Calculations with VASP at the r2SCAN level supply the volume per atom, minimum direct gap, density and formation energy of the 12 crystals of space group P4/mmm that contain oxygen assembled in the table.

```
crystal     volume per atom (Å³)  minimum direct gap (eV)  density (g/cm³)  formation energy (eV/atom)
Ca6SiSnO2                   21.7                      0.1            3.212                      -1.726
W2MoO9                      13.8                      0.9            6.114                      -2.187
BaSr2Ge3O9                  11.4                      1.1            6.560                      -2.437
Li2TiWO6                    11.3                      1.2            5.003                      -2.558
Ba2TaAlO6                   12.9                      1.7            7.465                      -3.286
TaHO2                       14.1                      1.9            6.317                      -1.980
Hf2TiPb3O9                  13.4                      2.1            9.650                      -2.730
Ba2SrSn3O9                  13.9                      2.3            6.863                      -2.494
KLaTi2O6                    12.0                      2.5            5.133                      -3.400
KYTi2O6                     11.6                      2.5            4.589                      -3.323
Y2ScAlO6                    11.4                      2.9            5.040                      -3.450
La2MgSiO6                   11.0                      3.7            6.410                      -3.376
```

At one end of the range of densities stands Hf2TiPb3O9 with 9.650 g/cm³, at the other Ca6SiSnO2 with 3.212 g/cm³. Across the table, the minimum direct gap and the density appear largely unrelated.